### Density, formation energy, volume per atom and minimum direct gap computed for crystals that contain bismuth

Below are calculated values of the density, formation energy, volume per atom and minimum direct gap for 13 crystals that contain bismuth, obtained with PBEsol in VASP. Whether every one of these crystals can actually be made is not something these calculations show, and some are known only on paper.

```
crystal             density (g/cm³)  formation energy (eV/atom)  volume per atom (Å³)  minimum direct gap (eV)
Ge2Bi2O7 (Fd-3m)                8.5                     -1.5558                 11.96                     2.92
Ga2InBiO6 (R3)                  8.0                     -1.6655                 11.56                     2.53
Ga2InBiO6 (P-3m1)               7.5                     -1.6551                 12.46                     1.68
KGe2BiO6 (I-42m)                7.4                     -1.5603                 10.97                     1.17
LaGa2BiO6 (P-3m1)               7.1                     -2.1027                 13.73                     2.64
BiSbSe3 (Cc)                    7.0                     -0.2316                 26.91                     0.61
BaSrScBiO6 (R3)                 6.7                     -2.5419                 14.19                     1.99
AgBiSe2 (R3m)                   6.6                     -0.0909                 29.83                     1.17
LiBiO3 (C2/m)                   6.4                     -1.2560                 13.62                     1.22
NaZr2BiO6 (P4/mmm)              6.2                     -2.5726                 13.76                     2.37
AlBiO4 (I-4)                    4.3                     -1.5219                 19.50                     1.99
Al8BiAs7 (Pmm2)                 4.1                     -0.3411                 23.90                     0.55
AlBiO4 (P6_3mc)                 3.2                     -1.3955                 25.80                     0.76
```

Across the table, the density ranges from 3.2 g/cm³ for AlBiO4 (P6_3mc) to 8.5 g/cm³ for Ge2Bi2O7. On the whole, crystals with a higher density tend to have a smaller volume per atom, although the trend is not without exceptions. BiSbSe3 and NaZr2BiO6 go against this tendency: with a density of 7.0 g/cm³, BiSbSe3 exceeds NaZr2BiO6 (6.2 g/cm³) in this respect, yet its volume per atom, 26.91 Å³, is larger than that of NaZr2BiO6, 13.76 Å³. Density is the mean atomic mass divided by the volume per atom, and this explains why BiSbSe3 is denser than NaZr2BiO6 despite its larger volume per atom: its atoms are heavier on average, 114 u compared with 51 u.